### A look at Poisson's ratio, mean nearest-neighbour distance and transverse speed of sound in crystals that contain oxygen

For 10 crystals that contain oxygen, we calculated the Poisson's ratio, mean nearest-neighbour distance and transverse speed of sound with SevenNet-0, using SevenNet 0.13.0, and gathered the results in the table.

| crystal | Poisson's ratio | mean nearest-neighbour distance (Å) | transverse speed of sound (km/s) |
|---|---|---|---|
| Ge3Se5O (P1) | 0.298 | 2.2073 | 1.6 |
| Ba3InO (Pm-3m) | 0.339 | 3.0016 | 1.7 |
| Zn4Cd3O7 (Imm2) | 0.383 | 2.0548 | 2.2 |
| YTi2CuO6 (Pmn2_1) | 0.322 | 1.9176 | 2.9 |
| Sn2BiSbO7 (Imma) | 0.315 | 2.1453 | 3.0 |
| CaAlAsO (P6_3mc) | 0.266 | 2.0940 | 3.0 |
| AlGa2InO6 (R3) | 0.319 | 1.9456 | 3.6 |
| SrSnO3 (cubic perovskite) | 0.259 | 2.2267 | 3.6 |
| TiSiO4 (Cmmm) | 0.261 | 1.8287 | 5.7 |
| AlHO2 (Pnma) | 0.215 | 1.3818 | 5.8 |

No crystal in the table exceeds the Poisson's ratio of Zn4Cd3O7, at 0.383, and none falls below that of AlHO2, at 0.215. Here transverse speed of sound and Poisson's ratio pull in opposite directions. Where the transverse speed of sound is higher, the Poisson's ratio is usually lower. Compare YTi2CuO6 with Ge3Se5O. YTi2CuO6 has a higher transverse speed of sound, 2.9 km/s against 1.6 km/s, and still its Poisson's ratio, at 0.322, is higher than that of Ge3Se5O, at 0.298. A further case involves AlGa2InO6 and CaAlAsO: although AlGa2InO6 has the higher transverse speed of sound, 3.6 km/s to the 3.0 km/s of CaAlAsO, the Poisson's ratio of AlGa2InO6 is higher, 0.319 against 0.266. On average, the Poisson's ratio is 0.267 for the 3 crystals that contain aluminium and 0.311 for the others.